**Computed density of states near the Fermi level and formation energy of crystals that contain tantalum**

For 15 crystals that contain tantalum, we calculated the density of states near the Fermi level and formation energy with r2SCAN in the unnamed code, and the results are collected below.

| crystal | structure | DOS within 0.2 eV of the Fermi level (states/eV per atom) | formation energy (eV/atom) |
|---|---|---|---|
| Ta3WSi2 | Fmm2 | 0.665 | -0.48 |
| TiTaNb2C2 | P3m1 | 0.609 | -0.67 |
| Ta2Ge2SnC | I-4m2 | 0.570 | 0.24 |
| Ta3Nb3C4 | P3m1 | 0.564 | -0.46 |
| TaSb2 | I4/mcm | 0.557 | -0.06 |
| Ta2In3 | P4/m | 0.537 | 0.20 |
| Ta5RuW4 | P4/mmm | 0.494 | -0.19 |
| TaMoN2 | Pmma | 0.444 | -0.77 |
| Ta2BP | R-3m | 0.357 | -0.71 |
| Ta4NbC4 | I4/m | 0.323 | -0.75 |
| TaNb2C3 | Immm | 0.319 | -0.71 |
| TaNbGe4 | F222 | 0.312 | -0.22 |
| TiTaNb2C4 | P4/mmm | 0.308 | -0.83 |
| ZrTaNb2N4 | P-6m2 | 0.221 | -1.42 |
| Ta2AsP | Imm2 | 0.122 | -0.82 |

- Broadly speaking, crystals whose formation energy is higher mostly have a higher density of states near the Fermi level too.
- One exception is Ta2In3 against Ta3WSi2: Ta2In3 has the higher formation energy (0.20 eV/atom against -0.48 eV/atom), yet its density of states near the Fermi level is lower, at 0.537 states/eV per atom compared with 0.665 states/eV per atom.
- Averaged over the 7 entries that contain niobium, the formation energy comes to -0.72 eV/atom, against -0.32 eV/atom for the remaining crystals.
- Ta2Ge2SnC has the highest formation energy in the table, at 0.24 eV/atom, while ZrTaNb2N4 has the lowest formation energy, at -1.42 eV/atom.